### Surface energy and mean nearest-neighbour distance of films that contain palladium

The table lists 9 films that contain palladium with their surface energy and mean nearest-neighbour distance. All values were calculated with PET-OMat-S in UPET.

```json
[
  {"crystal": "LaPd3(111)", "crystal structure": "Cu3Au type", "film": "9.6 Å", "surface energy (J/m²)": 0.97, "mean nearest-neighbour distance (Å)": 2.90},
  {"crystal": "NiPdBi2(10-10)", "crystal structure": "P-3m1", "film": "3.7 Å", "surface energy (J/m²)": 0.57, "mean nearest-neighbour distance (Å)": 2.69},
  {"crystal": "PdSbSe(001)", "crystal structure": "P2_13", "film": "9.5 Å", "surface energy (J/m²)": 0.39, "mean nearest-neighbour distance (Å)": 2.62},
  {"crystal": "CaPd2As2(100)", "crystal structure": "I4/mmm", "film": "8.7 Å", "surface energy (J/m²)": 0.66, "mean nearest-neighbour distance (Å)": 2.61},
  {"crystal": "NiPd(110)", "crystal structure": "P4/mmm", "film": "7.7 Å", "surface energy (J/m²)": 1.77, "mean nearest-neighbour distance (Å)": 2.57},
  {"crystal": "ZrPd7As2(100)", "crystal structure": "I4/mmm", "film": "8.1 Å", "surface energy (J/m²)": 1.17, "mean nearest-neighbour distance (Å)": 2.57},
  {"crystal": "CoNiPd(100)", "crystal structure": "I4mm", "film": "3.9 Å", "surface energy (J/m²)": 2.02, "mean nearest-neighbour distance (Å)": 2.40},
  {"crystal": "NiPdSi2(010)", "crystal structure": "Pmn2_1", "film": "5.4 Å", "surface energy (J/m²)": 1.47, "mean nearest-neighbour distance (Å)": 2.35},
  {"crystal": "CoPdO2(11-20)", "crystal structure": "R-3m", "film": "4.3 Å", "surface energy (J/m²)": 1.26, "mean nearest-neighbour distance (Å)": 1.90}
]
```

The highest surface energy belongs to CoNiPd(100), with 2.02 J/m². The lowest surface energy belongs to PdSbSe(001), with 0.39 J/m². On the whole, a crystal with a larger mean nearest-neighbour distance has a lower surface energy. This is a tendency, not a law. Compare LaPd3(111) and PdSbSe(001). LaPd3(111) has the larger mean nearest-neighbour distance, 2.90 Å against 2.62 Å. But its surface energy, 0.97 J/m², is higher than the 0.39 J/m² of PdSbSe(001).